## Ionisation energy, minimum direct gap and electron affinity for sheets that contain tin

Here we look at 8 sheets that contain tin. For each one, the table gives the ionisation energy, minimum direct gap and electron affinity, calculated with r2SCAN+rVV10 using VASP 6.6.1.

```
crystal,form,ionisation energy (eV),minimum direct gap (eV),electron affinity (eV)
Sn3Se3S,2 layers,4.94,0.5,4.641
GeSnS3,2 layers,5.69,1.9,3.808
MgSnP2S6,2 layers,5.77,2.5,3.792
SnPS3,single layer,5.95,2.2,4.041
Zr2HfSnSe8,single layer,6.09,1.1,5.593
GeSn2Se6,2 layers,6.17,0.9,5.493
SnPHO3,2 layers,6.19,4.3,2.210
ZrSnS4,2 layers,6.92,1.2,6.360
```

The minimum direct gap runs from 0.5 eV for Sn3Se3S up to 4.3 eV for SnPHO3. There is a tendency here: a larger electron affinity usually goes along with a smaller minimum direct gap. The trend is not followed by ZrSnS4 and Sn3Se3S. The electron affinity of ZrSnS4 is larger (6.360 eV, against 4.641 eV for Sn3Se3S), while the minimum direct gap of ZrSnS4, at 1.2 eV, is larger than the 0.5 eV of Sn3Se3S.